# Table: lattice parameters a for crystals with the cubic perovskite structure that contain oxygen

Below are calculated lattice parameters a for 7 crystals with the cubic perovskite structure that contain oxygen. The method throughout is PBEsol+D3(BJ)+ATM, and the code is GPAW 26.7.0. Keep in mind that the mean atomic mass is fixed by the formula and is not an output of the calculations.

| crystal | mean atomic mass (u) | a (Å) |
|---|---|---|
| SrFeO3 | 38 | 3.78 |
| BaPbO3 | 79 | 4.25 |
| PbZrO3 | 69 | 4.11 |
| KAlO3 | 23 | 3.79 |
| SrNbO3 | 46 | 3.99 |
| BaTaO3 | 73 | 4.06 |
| HfPbO3 | 87 | 4.10 |

The lattice parameter a and the mean atomic mass mostly rise together here, with a few crystals out of step. An exception to watch for is BaPbO3. Its lattice parameter a of 4.25 Å is above the 4.10 Å of HfPbO3, and still its mean atomic mass (79 u) is lower than that of HfPbO3 (87 u). The largest lattice parameter a belongs to BaPbO3, with 4.25 Å, and the smallest lattice parameter a to SrFeO3, with 3.78 Å. Averaged over the 3 crystals that contain lead, the lattice parameter a is 4.15 Å, compared with 3.90 Å for the remaining ones.